A table of band gap and effective electron mass for crystals that contain calcium

We calculated the band gap and effective electron mass of 8 crystals that contain calcium with PBEsol in FLEUR MaX-R8.1 and list the results below. Structural relaxation preceded these calculations and used r2SCAN. The mean atomic mass is not a calculated result but follows directly from the chemical formula.

| crystal | band gap (eV) | electron mass (mₑ) | mean atomic mass (u) |
|---|---|---|---|
| Ca2TaAlO6 (Fm-3m) | 3.59 | 0.7 | 38 |
| SrCaO2 (P-3m1) | 3.22 | 0.6 | 40 |
| Rb2CaH4 (I4/mmm) | 3.12 | 0.8 | 31 |
| BaCaZrTiO6 (F-43m) | 2.38 | 0.6 | 41 |
| CaIn2O4 (spinel) | 2.06 | 0.3 | 48 |
| Ca3SeS2 (P-3m1) | 2.03 | 0.4 | 44 |
| CaSe (rock salt) | 1.97 | 0.4 | 60 |
| Ca2NF (P-3m1) | 1.55 | 0.4 | 28 |

Ordered by effective electron mass, the crystals fall roughly into the same order of band gap. Compared with CaIn2O4, CaSe has a larger effective electron mass (0.4 mₑ against 0.3 mₑ) but a smaller band gap (1.97 eV against 2.06 eV), contrary to the trend. Of the crystals listed, 4 contain oxygen. Their band gap averages 2.81 eV, that of the others 2.17 eV.